**Table: volume per atom, density and formation energy of crystals that contain silicon**

The table below gives the volume per atom, density and formation energy of 8 crystals that contain silicon, all calculated with PET-OMat-S in UPET 0.3.1.

```
crystal	structure	volume per atom (Å³)	density (g/cm³)	formation energy (eV/atom)
HfCoSi2	Pmmm	14.10	8.64	-0.37
TiReSi	P-62m	14.51	10.00	-0.72
Ni6SiSe2	I4mm	13.05	7.61	-0.32
Pd3PtSi2Ge2	Cmc2_1	15.92	9.33	-0.50
VW2MoSi8	Cmmm	13.48	7.59	-0.40
La2Zn6SiPb3	P-6m2	23.33	7.83	-0.04
Co2Si	I4/mmm	10.70	7.55	-0.32
Co2NiSi6	Cmcm	12.87	4.95	-0.44
```

The density is highest for TiReSi, at 10.00 g/cm³, and lowest for Co2NiSi6, at 4.95 g/cm³. There is a general tendency for the density to be higher where the volume per atom is larger. La2Zn6SiPb3 goes against this: its volume per atom is larger than that of TiReSi (23.33 Å³ against 14.51 Å³), yet its density is lower (7.83 g/cm³ against 10.00 g/cm³). The density follows from two numbers: the mean atomic mass and the volume per atom. Dividing the first (in u) by the second (in Å³) and multiplying by 1.6605 gives it in g/cm³. The mean density is 7.05 g/cm³ for the 3 crystals that contain cobalt and 8.47 g/cm³ for all the others.